We report calculated volume per atom and density for 20 crystals of two elements. Calculations used LDA in VASP 6.6.1. Mean atomic mass is determined by the formula and was not computed.

| crystal | structure | volume per atom (Å³) | density (g/cm³) | mean atomic mass (u) |
|---|---|---|---|---|
| BN | wurtzite | 5.77 | 3.6 | 12.41 |
| CuF | wurtzite | 10.45 | 6.6 | 41.27 |
| AlFe | CsCl type | 11.18 | 6.2 | 41.41 |
| MgO | wurtzite | 11.25 | 3.0 | 20.15 |
| W2B | I4/mcm | 11.99 | 17.5 | 126.16 |
| Mo2C | Pbcn | 12.05 | 9.4 | 67.97 |
| VPt | P4/mmm | 13.54 | 15.1 | 123.01 |
| AlRu | rock salt | 14.65 | 7.3 | 64.03 |
| TiO | P4/mmm | 15.17 | 3.5 | 31.93 |
| TaGe2 | P6_222 | 15.52 | 11.6 | 108.74 |
| Nb2Ru | Fmmm | 15.81 | 10.0 | 95.63 |
| TiNb | P4/mmm | 16.72 | 7.0 | 70.39 |
| Al2Pt | antifluorite | 16.76 | 8.2 | 83.01 |
| ScAu3 | Fm-3m | 17.23 | 15.3 | 158.97 |
| HfGe | CsCl type | 17.57 | 11.9 | 125.56 |
| LiCl | wurtzite | 18.82 | 1.9 | 21.20 |
| MoSe2 | P6_3/mmc | 19.44 | 7.2 | 84.63 |
| CdS | P6_3/mmc | 22.75 | 5.3 | 72.23 |
| Cs3Pt | Cu3Au type | 36.07 | 6.8 | 148.45 |
| SrCd3 | ReO3 type | 66.43 | 2.7 | 106.21 |

Crystals with a higher density tend to have a higher mean atomic mass. For AlRu and SrCd3 the trend does not hold: AlRu has the higher density (7.3 g/cm³, 2.7 g/cm³ for SrCd3), and its mean atomic mass of 64.03 u is lower than the 106.21 u of SrCd3. Density is the mean atomic mass divided by the volume per atom. For SrCd3 the volume per atom is 66.43 Å³, against 14.65 Å³ for AlRu, which makes SrCd3 less dense despite its heavier atoms. Among the listed crystals, density is highest for W2B (17.5 g/cm³) and lowest for LiCl (1.9 g/cm³).